## Crystals that contain silver: elastic constant C11, Young's modulus and density

For 9 crystals that contain silver we now have elastic constant C11, Young's modulus and density, calculated at the AM05 level in SIESTA. They are all in the table.

```
crystal,C11 (GPa),Young's modulus (GPa),density (g/cm³)
Cu3AgO2 (R-3m),111,24.2,6.65
LiAg7 (Fm-3m),123,99.8,9.55
Ag3Au (Cu3Au type),145,99.4,12.75
MgAg (CsCl type),92,91.0,6.13
Cu3Ag (Cu3Au type),185,140.7,9.76
InAg3 (Cu3Au type),110,73.8,10.04
AgAu3O2 (R-3m),125,28.4,11.67
NaAg2 (P6/mmm),105,36.3,6.91
Rb3K3Ag2O2 (P-4m2),36,27.6,3.18
```

Of all crystals in the table, Ag3Au has the highest density (12.75 g/cm³) and Rb3K3Ag2O2 the lowest density (3.18 g/cm³). Elastic constant C11 and density tend to go up together here: where the elastic constant C11 is higher, the density is mostly higher as well. Compare LiAg7 with InAg3: elastic constant C11 is 123 GPa and 110 GPa, density is 9.55 g/cm³ and 10.04 g/cm³. So LiAg7 has the higher elastic constant C11 but the lower density.